How crystals of space group Pm compare in formation energy, effective electron mass, effective hole mass and density

The table below lists the formation energy, effective electron mass, effective hole mass and density of 8 crystals of space group Pm, all calculated with r2SCAN in VASP 6.6.1.

```
crystal         formation energy (eV/atom)  electron mass (mₑ)  hole mass (mₑ)  density (g/cm³)
ZnCd2HgTe4                          -0.453                 0.1           0.180              6.2
Al2In2SbAsP2                        -0.400                 0.1           0.194              4.4
Al7Ga2InSb6As4                      -0.343                 0.1           0.200              4.5
Hg2Pb6Se5S3                         -0.545                 0.2           0.300              7.8
Cd6TeSe3S2                          -0.718                 0.1           0.304              5.3
ScAl4Ga2InP8                        -0.662                 0.6           0.418              3.1
Sc4GaIn3N8                          -1.071                 0.3           0.548              6.3
MgZn5Cd2O8                          -1.666                 0.2           0.562              5.7
```

In most rows, formation energy and effective hole mass pull in opposite directions: a higher formation energy usually comes with a smaller effective hole mass. Al7Ga2InSb6As4 and ZnCd2HgTe4 do not fit the pattern. The formation energy of Al7Ga2InSb6As4, -0.343 eV/atom, is higher than that of ZnCd2HgTe4, -0.453 eV/atom, but its effective hole mass is larger: 0.200 mₑ versus 0.180 mₑ.

Those that contain aluminium, 3 in all, reach a mean formation energy of -0.468 eV/atom, while the remaining crystals average -0.891 eV/atom. MgZn5Cd2O8 has the lowest formation energy in the set, -1.666 eV/atom, while that of Al7Ga2InSb6As4 is the highest, at -0.343 eV/atom.